The following table contains calculated values: the maximum atomic spin moment and density of states near the Fermi level of 9 crystals of space group R-3m, obtained with LDA in VASP 6.6.1. Structural relaxation was carried out beforehand, with PBEsol. The column with the mean atomic mass requires no calculation, since it is determined by the formula alone.

| crystal | max. spin moment of an atom (μB) | mean atomic mass (u) | DOS within 0.2 eV of the Fermi level (states/eV per atom) |
|---|---|---|---|
| CoNiW2Si2 | 0.77 | 90 | 0.6 |
| ZrMn2Ru4Mo | 3.19 | 88 | 0.8 |
| Co3Ge2Te2 | 0.01 | 82 | 1.1 |
| CoNi3 | 1.57 | 59 | 1.3 |
| FeCo | 1.75 | 57 | 1.9 |
| ZrCoN2 | 0.51 | 45 | 0.7 |
| NbCrN2 | 1.84 | 43 | 0.5 |
| ZnCoO2 | 2.51 | 39 | 0.7 |
| TiNbO4 | 0.46 | 34 | 0.7 |

The maximum atomic spin moment does not follow the density of states near the Fermi level in any evident way here. The maximum atomic spin moment is largest for ZrMn2Ru4Mo, at 3.19 μB, and smallest for Co3Ge2Te2, at 0.01 μB.